In this example we look at 9 crystals of space group R3m. For each of them the table gives the longitudinal speed of sound and lattice parameter a, all calculated with PBE+D3(BJ) using SIESTA 5.4.2.

```
crystal,longitudinal speed of sound (km/s),a (Å)
MgSiN2,9.042,3.08
MgGeN2,6.970,3.23
Al2AsP,6.677,3.95
MgSnN2,6.112,3.44
InBAsP,5.358,3.77
InBSbP,5.092,3.93
Mg2AsCl,3.909,4.41
Cd2TeSe,3.298,4.45
RbLuAsI,3.082,4.28
```

If we sort the table by longitudinal speed of sound, MgSiN2 comes out on top with 9.042 km/s, and RbLuAsI sits at the bottom with 3.082 km/s. In most cases, the crystal with the larger lattice parameter a of a pair is also the one whose longitudinal speed of sound is lower, so one property tends to fall as the other rises. An exception can be found in Al2AsP and InBAsP. With 3.95 Å, Al2AsP has a larger lattice parameter a than InBAsP with 3.77 Å, yet its longitudinal speed of sound (6.677 km/s) is higher than the longitudinal speed of sound of InBAsP (5.358 km/s). In MgSiN2 9.042 km/s, MgGeN2 6.970 km/s, MgSnN2 6.112 km/s, one element is exchanged for the next heavier member of its group, and each exchange lowers the longitudinal speed of sound.